Crystals that contain erbium: formation energy and volume per atom

For 19 crystals that contain erbium I calculated formation energy and volume per atom with PBE. The runs were done in VASP, and the results are in the table. Note on the mass column: it is determined by the formula and involves no calculation.

```
crystal      structure  formation energy (eV/atom)  volume per atom (Å³)  mean atomic mass (u)
Er6Ni2Sn          Immm                      -0.427                  24.6                137.74
Er3V2Se8          R-3c                      -1.464                  24.1                 95.03
ErFe4Sb12         Im-3                      -0.150                  22.6                108.93
Er4V4Al7        I4/mmm                      -0.173                  19.6                 70.78
Er3Co3Hg          Cmcm                      -0.272                  19.3                125.60
ErTm2Mg4Ni4       Immm                      -0.093                  19.0                 76.10
DyEr2Al8Co3       Immm                      -0.461                  17.5                 63.55
ErCr2Ga3          Cmcm                      -0.097                  17.1                 80.07
Er2AlNi2Ge4       Cmce                      -0.536                  17.1                 85.49
Er3Mn4Si4         Immm                      -0.520                  16.6                 75.81
Er2GaNi4Si3       P4mm                      -0.768                  15.1                 72.33
ErAl6Fe6          Immm                      -0.389                  14.0                 51.09
Er3Al2Co13        R-3m                      -0.199                  13.7                 73.44
ErFe4Co5Ge4     I4/mcm                      -0.243                  13.0                 69.70
ErTiFe11          Imm2                      -0.087                  12.9                 63.80
ErNi9P5       P6_3/mmc                      -0.625                  12.8                 56.69
ErFe2C2           Fddd                      -0.284                  11.1                 60.59
Er2Ni21B6        Fm-3m                      -0.351                  10.4                 56.27
Er2Ni3B6          Cmmm                      -0.588                  10.4                 52.31
```

Crystals with a higher mean atomic mass tend to have a larger volume per atom as well, though not without exceptions. Er3Al2Co13 goes against this: its mean atomic mass is higher than that of DyEr2Al8Co3 (73.44 u against 63.55 u), yet its volume per atom is smaller (13.7 Å³ against 17.5 Å³). Er4V4Al7 and ErFe4Co5Ge4 have nearly the same mean atomic mass (70.78 u and 69.70 u) but clearly different volume per atom (19.6 Å³ and 13.0 Å³). Calculations of this kind don't show whether all of these crystals can be made. Some of them exist only on paper.